Listed are 16 crystals that contain magnesium with their band gaps, as calculated with PBEsol+D3 in GPAW. The crystal structures were relaxed beforehand with PBE. The mean atomic mass is not a calculated result but follows from the chemical formula.

```
crystal        structure  mean atomic mass (u)  band gap (eV)
BaNa2MgPNO8           P3                  27.2           4.29
MgSeO4              Cmcm                  27.9           2.87
MgS               P6_3mc                  28.2           3.22
MgZnO2              P3m1                  30.4           1.48
MgZn3Si2Ge2N8         P1                  33.4           2.69
MgZn2O3               Cm                  33.8           1.30
MgZn2O3           Cmc2_1                  33.8           1.26
MgZn3O4             Amm2                  35.6           1.17
Mg3Cu3P4           P-43m                  38.7           0.00
Mg8TeSe3S4          P3m1                  42.9           1.17
Mg2CuAsP            P3m1                  43.6           0.00
MgCdS2               R3m                  50.2           1.71
Mg3Cu3As4          P-43m                  56.3           0.00
Mg2HgAsP            P3m1                  71.0           0.00
Mg3Cu3Sb4          P-43m                  75.1           0.00
Mg3Cu3Bi4          P-43m                 109.9           0.00
```

The mean band gap is 0.00 eV for the 5 crystals that contain copper and 1.92 eV for the remainder. Crystals with a higher mean atomic mass generally have a smaller band gap. The tendency does not hold for MgCdS2 and MgZn3O4: the mean atomic mass of MgCdS2 is higher (50.2 u against 35.6 u), while its band gap is larger (1.71 eV against 1.17 eV). The calculations do not establish whether all of these crystals can be made, and some of them exist only on paper.